## Minimum optical phonon frequency, transverse speed of sound and longitudinal speed of sound of crystals that contain tungsten

Below are calculated minimum optical phonon frequency, transverse speed of sound and longitudinal speed of sound for 9 crystals that contain tungsten. Method: PET-OMAD-S, program: UPET 0.3.1.

| crystal | structure | min. optical phonon at Γ (cm⁻¹) | transverse speed of sound (km/s) | longitudinal speed of sound (km/s) |
|---|---|---|---|---|
| W2MoSi6 | Fmmm | 140.0 | 4.4 | 7.027 |
| VWSi2Ge2 | P4/mmm | 153.4 | 4.0 | 6.434 |
| TiWO5 | Pmn2_1 | 26.2 | 3.0 | 6.187 |
| WMoC | Pmn2_1 | 121.8 | 3.2 | 6.066 |
| HfW2N3 | P-3m1 | 108.7 | 2.8 | 5.752 |
| RuWSi2 | Heusler | 146.0 | 2.5 | 5.554 |
| V2W | cubic Laves | 148.1 | 2.7 | 5.443 |
| AlWAsC | P3m1 | 82.9 | 1.8 | 4.817 |
| SrWO4 | I4_1/a | 64.9 | 2.2 | 4.136 |

Of all the crystals here, AlWAsC has the lowest transverse speed of sound, 1.8 km/s, and W2MoSi6 the highest, 4.4 km/s. Crystals with a higher longitudinal speed of sound mostly have a higher transverse speed of sound as well, though not in every case. TiWO5 and WMoC go against this. TiWO5 has the higher longitudinal speed of sound of the two (6.187 km/s against 6.066 km/s), yet its transverse speed of sound is lower: 3.0 km/s against 3.2 km/s.